# Band gap, mean nearest-neighbour distance and lattice parameter c of crystals of the CdI2 type that contain oxygen

We used GPAW with PBE+D3(BJ) to calculate the band gap, mean nearest-neighbour distance and lattice parameter c of 6 crystals of the CdI2 type that contain oxygen. The table shows what came out.

| crystal | band gap (eV) | mean nearest-neighbour distance (Å) | c (Å) |
|---|---|---|---|
| HfO2 | 4.544 | 2.1099 | 4.65 |
| ZrO2 | 3.989 | 2.1111 | 4.58 |
| VO2 | 0.000 | 1.9424 | 4.55 |
| TiO2 | 2.491 | 1.9737 | 4.51 |
| CoO2 | 0.000 | 1.8761 | 4.34 |
| PtO2 | 1.321 | 2.0412 | 4.15 |

In TiO2 2.491 eV, ZrO2 3.989 eV, HfO2 4.544 eV, only one element is replaced, each time by the one below it in the same group, and the band gap keeps rising. Crystals with a larger band gap mostly also have a larger mean nearest-neighbour distance. This does not hold for HfO2 and ZrO2, though: the band gap of HfO2 is larger (4.544 eV compared with 3.989 eV), yet its mean nearest-neighbour distance is smaller than that of ZrO2 (2.1099 Å compared with 2.1111 Å).